Point defects in crystals that contain titanium: density of states near the Fermi level and maximum atomic spin moment

For 10 point defects in crystals that contain titanium, I calculated the density of states near the Fermi level and maximum atomic spin moment with LDA in SIESTA. The results are in the table below. The structures were not relaxed in these calculations but had been relaxed with PBE before.

```
crystal    crystal structure                                              defect  DOS within 0.4 eV of the Fermi level (states/eV per atom)  max. spin moment of an atom (μB)
Ti2CuS4               spinel                          Fe-doped, cell of 28 atoms                                                       0.60                               2.8
TiCrCo4                F-43m                 Co-on-Ti antisite, cell of 24 atoms                                                       1.80                               2.1
Ti2VWO8                 Cmm2          Ti vacancy (site 1 of 2), cell of 23 atoms                                                       0.24                               1.3
Ba2TiRuO6             P4/mmm                          Bi-doped, cell of 40 atoms                                                       0.49                               0.2
ZrTiVN3                 P3m1  N vacancy (next to 3 Ti and 3 V), cell of 23 atoms                                                       0.51                               0.1
TiAl4Cu               P4/nmm                           V-doped, cell of 24 atoms                                                       0.68                               0.0
Ti2FeCo               P4/mmm                                              25% Mn                                                       0.72                               0.0
Ti4Co7Ge6              Im-3m                                            14.3% Au                                                       0.81                               0.0
TiIr2RuO8               Pmmm   Ru-on-Ir antisite (site 2 of 2), cell of 24 atoms                                                       0.51                               0.0
TiCoSi                 P-62m                          As-doped, cell of 27 atoms                                                       0.78                               0.0
```

Across these crystals, the density of states near the Fermi level and the maximum atomic spin moment vary without any clear relation to each other.